The table below covers 11 crystals that contain indium. The band gaps in it were calculated with PBE0, using the unnamed code. Before these calculations, the crystal structures had already been relaxed with PBEsol. The mean atomic mass column is just worked out from the formula of each crystal.

```
crystal            band gap (eV)  mean atomic mass (u)
InSe (Pnnm)                  1.4                 96.90
AlIn6As7 (I-4m2)             1.3                 88.60
AlGaIn4As6 (P3m1)            1.2                 83.79
InS (Pnnm)                   2.2                 73.44
AlGaIn4P6 (P3m1)             2.0                 61.82
AlGaIn4N6 (P3m1)             1.8                 53.34
Cs2NaInF6 (Fm-3m)            8.6                 51.76
GaIn3O6 (R3)                 3.7                 51.02
YScInN3 (P3m1)               2.9                 48.45
ScInN2 (P3m1)                3.0                 46.95
Al2GaInN4 (P-42m)            3.8                 36.82
```

Among these crystals, Cs2NaInF6 has the largest band gap, 8.6 eV, while AlGaIn4As6 has the smallest, 1.2 eV. Now compare mean atomic mass with band gap: crystals with a higher mean atomic mass mostly have a smaller band gap. If you compare Cs2NaInF6 with ScInN2, it goes against the trend. Cs2NaInF6 has the higher mean atomic mass (51.76 u against 46.95 u), and still its band gap (8.6 eV) is larger than that of ScInN2 (3.0 eV). Compare Cs2NaInF6 and GaIn3O6. Their mean atomic mass is nearly the same, 51.76 u and 51.02 u, but their band gap differs clearly, 8.6 eV against 3.7 eV. If we go down the group in the series AlGaIn4N6 1.8 eV, AlGaIn4P6 2.0 eV, AlGaIn4As6 1.2 eV, the band gap changes direction along the way.

Calculations of this kind do not show whether all of these crystals can be made, and some of them exist only on paper.